Table: density and volume per atom of crystals of space group I-4m2 that contain nitrogen

We look at 8 crystals of space group I-4m2 that contain nitrogen. Their density and volume per atom were calculated with GFN1-xTB. The code was tblite. Unlike the other columns, the mean atomic mass is not computed. The formula gives it.

| crystal | mean atomic mass (u) | density (g/cm³) | volume per atom (Å³) |
|---|---|---|---|
| B7AsN6 | 16.76 | 3.941 | 7.06 |
| Al3Ga2As4N | 53.41 | 4.454 | 19.91 |
| B7SbN6 | 20.11 | 4.493 | 7.43 |
| B3AsN2 | 22.56 | 4.541 | 8.25 |
| Ti4CN | 36.25 | 4.815 | 12.50 |
| B7Sb2N5 | 27.80 | 4.905 | 9.41 |
| AlGa4As4N | 61.96 | 4.919 | 20.92 |
| In5As4N | 88.78 | 5.873 | 25.10 |

In5As4N has the largest volume per atom, at 25.10 Å³. B7AsN6 has the smallest, at 7.06 Å³. Every crystal keeps its place whether we sort by volume per atom or by mean atomic mass. 4 crystals here contain boron. Their mean volume per atom is 8.04 Å³. For the others, it is 19.61 Å³.